Below are lattice parameter a, elastic constant C44 and shear modulus of 6 crystals with the Heusler structure that contain lead. They come from PBE calculations run in VASP.

<table>
<tr><th>crystal</th><th>a (Å)</th><th>C44 (GPa)</th><th>shear modulus (GPa)</th></tr>
<tr><td>FeRu2Pb</td><td>6.3129</td><td>82.82</td><td>69.2</td></tr>
<tr><td>Li2CdPb</td><td>6.8652</td><td>30.26</td><td>16.7</td></tr>
<tr><td>Li2InPb</td><td>6.9749</td><td>22.73</td><td>14.5</td></tr>
<tr><td>Li2TlPb</td><td>7.0616</td><td>16.81</td><td>11.6</td></tr>
<tr><td>Li2LaPb</td><td>7.1252</td><td>22.20</td><td>24.6</td></tr>
<tr><td>AgAuPb2</td><td>7.3199</td><td>12.00</td><td>6.3</td></tr>
</table>

On the whole, the shear modulus follows the elastic constant C44 upward. Li2CdPb and Li2LaPb go against the tendency. The elastic constant C44 is higher for Li2CdPb, at 30.26 GPa against 22.20 GPa. Its shear modulus is still lower, at 16.7 GPa against 24.6 GPa.